### Change in volume per atom and distance to the site's neighbours of tin-doped crystals

Listed here are 8 tin-doped crystals with their change in volume per atom and distance to the site's neighbours. The values come from calculations with rVV10, run in the unnamed code.

| crystal | crystal structure | defect | change in volume (%) | mean distance to neighbours (Å) |
|---|---|---|---|---|
| CuSiO3 | Pmma | Sn-doped, cell of 30 atoms | 2.32 | 1.98 |
| SiS2 | CdI2 type | Sn-doped, cell of 72 atoms | 1.67 | 2.89 |
| GeBi2Te4 | R3m | Sn-doped, −1.5% biaxial strain in the (0001) plane, cell of 28 atoms | -0.29 | 3.20 |
| GeS2 | P4_2/nmc | Sn-doped, cell of 24 atoms | 2.09 | 2.44 |
| GaS | P6_3/mmc | Sn-doped, cell of 32 atoms | 2.38 | 2.63 |
| Ge2Sb4Te7Se | Cm | Sn-doped, cell of 28 atoms | -0.24 | 3.15 |
| GeBiTe3 | P-31m | Sn-doped, cell of 30 atoms | -1.06 | 3.19 |
| Bi4Sb2Te8S | C2/m | Sn-doped, cell of 30 atoms | -0.81 | 3.14 |

In this set the distance to the site's neighbours is largest for Sn-doped GeBi2Te4 (3.20 Å) and smallest for Sn-doped CuSiO3 (1.98 Å). The distance to the site's neighbours and the change in volume per atom mostly move in opposite directions in this table. Against the trend, Sn-doped GeBi2Te4 combines a larger distance to the site's neighbours than Sn-doped GeBiTe3 (3.20 Å versus 3.19 Å) with a larger change in volume per atom (-0.29 % versus -1.06 %).